This table covers 16 crystals of space group R3m that contain arsenic. For each crystal it gives effective hole mass, density and effective electron mass. The values come from LDA calculations run in VASP.

```
crystal	hole mass (mₑ)	density (g/cm³)	electron mass (mₑ)
Al2SbAs	0.2	4.1	0.10
Al4AsP3	0.3	2.8	0.31
AlGa4As3P2	0.2	4.6	0.08
Al3GaAsP3	0.3	3.2	0.33
GaAl3As4	0.2	4.2	0.09
Al7AsP6	0.4	2.6	0.32
Ga7AsP6	0.2	4.4	0.31
Al5AsP4	0.4	2.7	0.32
Ga2AsP	0.1	4.9	0.14
Al3BAs4	0.2	4.0	0.12
Al5Sb2As2P	0.3	3.8	0.35
Al3In2As5	0.1	4.7	0.05
AlGa4As5	0.1	5.1	0.04
Al3Ga2As5	0.2	4.4	0.07
AlIn4As2P3	0.1	4.9	0.04
Al2Ga3As2P3	0.2	4.0	0.36
```

The data show an inverse tendency. A higher density generally comes with a smaller effective hole mass. Of all crystals in the table, AlGa4As5 has the highest density, with 5.1 g/cm³. Al7AsP6 has the lowest, with 2.6 g/cm³.